Sheets that contain tin and their calculated ionisation energy, minimum direct gap and electron affinity

Here we collect 10 sheets that contain tin together with their ionisation energy, minimum direct gap and electron affinity. Every value was calculated with r2SCAN+rVV10, using VASP. The atomic positions and cell shapes come from an earlier relaxation with r2SCAN+D3(BJ).

```
crystal	form	ionisation energy (eV)	minimum direct gap (eV)	electron affinity (eV)
HfSnSe2S2	single layer	6.5	1.3	6.2
Pt2SnS6	single layer	6.4	2.1	4.7
SnF4	3 layers	11.3	4.5	6.9
Zr2HfSnS8	single layer	6.9	1.6	5.6
HfSnS4	2 layers	6.9	1.4	6.3
BaSnF4	single layer	5.9	4.9	1.4
SnO	3 layers	4.4	2.2	3.8
ZrSn3S8	single layer	7.0	1.6	5.8
GeSnSe4	2 layers	6.1	0.6	5.7
ZrSnS4	2 layers	6.9	1.2	6.4
```

- The electron affinity is largest for SnF4, at 6.9 eV, and smallest for BaSnF4, at 1.4 eV.
- As a rule of thumb, a larger electron affinity goes with a higher ionisation energy in this table, with some exceptions.
- One exception: HfSnSe2S2 has a larger electron affinity than Zr2HfSnS8 (6.2 eV against 5.6 eV), while its ionisation energy is lower (6.5 eV against 6.9 eV).